### Computed values of electron affinity, band gap and ionisation energy for films with (010) faces

Calculations with RPBE in GPAW gave the electron affinity, band gap and ionisation energy of 11 films with (010) faces, which are collected in this table. All crystals were taken in structures that had already been relaxed with PBEsol.

```
crystal         crystal structure              film  electron affinity (eV)  band gap (eV)  ionisation energy (eV)
TiGeO4(010)                  Cmmm            12.9 Å                     6.2            1.4                   7.615
GeSnO4(010)                  Cmmm             6.6 Å                     6.1            1.4                   7.530
HfTiO4(010)              P2_12_12            10.1 Å                     3.8            2.8                   6.626
BaCSNCl(010)               P2_1/m             9.1 Å                     1.6            4.1                   5.625
Ta2O5(010)                   Cmmm            19.5 Å                     4.7            0.8                   5.466
AlInAsP(010)                   Cc             4.1 Å                     3.4            2.0                   5.335
GaInN2(010)                    Cm             5.0 Å                     4.5            0.7                   5.171
GaIn2As2P(010)                 Cm             6.2 Å                     4.5            0.5                   4.953
Ga4Sb2AsP(010)                 Cm             8.3 Å                     3.7            0.9                   4.609
AlGa2Sb3(010)                Imm2            19.5 Å                     3.7            0.6                   4.344
Si3Sn(010)                   Fmm2  19.2 Å, H-capped                     3.6            0.5                   4.176
```

In most cases, a higher ionisation energy went with a larger band gap. The tendency did not hold for TiGeO4(010) and BaCSNCl(010). TiGeO4(010) had an ionisation energy of 7.615 eV and a band gap of 1.4 eV, while BaCSNCl(010) had 5.625 eV and 4.1 eV, so the higher ionisation energy came with the smaller band gap. A further exception was found for GaInN2(010) and Ga4Sb2AsP(010): GaInN2(010) had the higher ionisation energy (5.171 eV against 4.609 eV), yet its band gap was smaller than that of Ga4Sb2AsP(010) (0.7 eV against 0.9 eV).